### Crystals of space group P-42m: mean nearest-neighbour distance and minimum direct gap

This table presents the mean nearest-neighbour distance and minimum direct gap of 8 crystals of space group P-42m. The values were computed with r2SCAN using GPAW. The mean atomic mass given in the table is derived from the composition rather than from the calculations.

```
crystal	mean nearest-neighbour distance (Å)	minimum direct gap (eV)	mean atomic mass (u)
Zr3HfO8	2.064	4.9	48.3
AlGaIn2As4	2.514	0.8	78.3
In4SbAsP2	2.619	0.2	89.7
Al4Bi2SbAs	2.596	0.8	90.3
CaCdHg6S8	2.576	0.6	100.8
Na2HgI4	2.927	2.4	107.7
Cu2HgI4	2.662	0.7	119.3
Ag2HgI4	2.854	1.5	132.0
```

Among the crystals in the table, Na2HgI4 has the largest mean nearest-neighbour distance, at 2.927 Å, while Zr3HfO8 has the smallest, at 2.064 Å. As a rule, those crystals whose mean nearest-neighbour distance is larger also have a mean atomic mass that is higher. Not every crystal fits. In4SbAsP2 has a larger mean nearest-neighbour distance than CaCdHg6S8 (2.619 Å against 2.576 Å), but a lower mean atomic mass (89.7 u against 100.8 u).